## Effective hole mass and density of crystals of four elements

Below, 15 crystals of four elements are compared by their effective hole mass and density. Every entry is a calculated result, obtained with r2SCAN in VASP.

| crystal | structure | hole mass (mₑ) | density (g/cm³) |
|---|---|---|---|
| CsAg2Br2Cl | Ama2 | 1.5 | 4.503 |
| Ca2Mg4Bi3As | P3m1 | 0.2 | 5.160 |
| SrCa3Zn2P4 | Amm2 | 0.4 | 2.849 |
| Na3ScI4F2 | I4/mmm | 1.9 | 2.509 |
| Na6AgAuO2 | Fm-3m | 0.6 | 4.159 |
| Ba2CdGe2O7 | P-42_1m | 2.9 | 5.133 |
| MgZnCdO3 | P2_1/m | 0.9 | 6.426 |
| Pb4Te2SeS | Pmm2 | 0.1 | 7.867 |
| Cs2Pb2Br5Cl | I4/mmm | 0.2 | 4.528 |
| Zn3Cd3SeS5 | P3m1 | 0.4 | 4.657 |
| MgHfTiO5 | Amm2 | 3.0 | 5.602 |
| Ag6AsPSe8 | Pm | 1.0 | 5.793 |
| Li2ScBiS4 | C2/m | 0.7 | 4.164 |
| Sc3Al2InN6 | Pmm2 | 0.5 | 5.026 |
| TiMnIrGe | F-43m | 0.3 | 11.448 |

The effective hole mass ranges from 0.1 mₑ for Pb4Te2SeS to 3.0 mₑ for MgHfTiO5. In this table, the density and the effective hole mass show no clear relation. CsAg2Br2Cl and Cs2Pb2Br5Cl have nearly the same density, at 4.503 g/cm³ and 4.528 g/cm³. Their effective hole masses, however, differ clearly: 1.5 mₑ and 0.2 mₑ.